**Results for point defects in crystals that contain oxygen: maximum atomic spin moment and gap between filled and empty levels**

The table lists the maximum atomic spin moment and gap between filled and empty levels of 7 point defects in crystals that contain oxygen, calculated with r2SCAN+rVV10 in the unnamed plane-wave code. Before these calculations, we relax all crystal structures with r2SCAN.

```
crystal    crystal structure                                       defect  max. spin moment of an atom (μB)  gap between filled and empty levels (eV)
CrReO4                 P-43m                                      6.25% N                               3.2                                       0.0
Ba2MnMoO6              Fm-3m             H interstitial, cell of 31 atoms                               4.1                                       0.0
MnMoO4                  P2/c            Li interstitial, cell of 25 atoms                               2.5                                       0.0
LiSiBO4                  I-4                   Sn-doped, cell of 35 atoms                               0.1                                       0.5
ScInSi2O7                 C2                 Si vacancy, cell of 32 atoms                               1.0                                       0.7
LiNbO3                   R3c                    Y-doped, cell of 40 atoms                               0.7                                       0.8
BiVO4                 I4_1/a  middle pair of Cl dopants, cell of 24 atoms                               0.7                                       1.1
```

The maximum atomic spin moment ranges from 0.1 μB for Sn-doped LiSiBO4 to 4.1 μB for the H interstitial in Ba2MnMoO6. Where the maximum atomic spin moment is larger, the gap between filled and empty levels is mostly smaller. Y-doped LiNbO3 departs from this tendency: its maximum atomic spin moment is larger than that of Sn-doped LiSiBO4 (0.7 μB against 0.1 μB), yet its gap between filled and empty levels is larger (0.8 eV against 0.5 eV).